### Work function and mean nearest-neighbour distance in a set of films that contain nitrogen

Below are 13 films that contain nitrogen. Their work function and mean nearest-neighbour distance come from r2SCAN calculations carried out in the unnamed code.

```
crystal,crystal structure,film,work function (eV),mean nearest-neighbour distance (Å)
Nb2N3(10-10),P-3m1,10.4 Å,3.5,1.814
Sc4InN5(100),C2/m,4.6 Å,3.7,2.003
Ti2Mo2CN(100),I-4m2,6.4 Å,4.0,2.007
TiNb3C2N2(11-20),P-6m2,4.6 Å,3.8,2.016
Ti2CN(110),P4/mmm,10.7 Å,3.4,2.073
MoN(11-20),P6_3/mmc,7.0 Å,4.2,2.097
NbN(11-20),WC type,5.8 Å,4.1,2.115
ZrHfTiN3(010),Imm2,9.0 Å,2.2,2.137
TaNb2N3(10-10),–,"7 Å, N at the surface",4.3,2.141
InN(110),rock salt,9.9 Å,4.5,2.245
Y4HfN5(110),I4/m,10.7 Å,1.8,2.270
MgSc2N(10-10),P6_3/mmc,5.5 Å,3.2,2.359
Zr4S3N(10-10),–,"12 Å, N at the surface",2.9,2.479
```

In this table, the mean nearest-neighbour distance and the work function show no clear relation. With mean nearest-neighbour distances of 2.137 Å and 2.141 Å, ZrHfTiN3(010) and TaNb2N3(10-10) are almost equal in this respect. Their work functions, 2.2 eV and 4.3 eV, are not.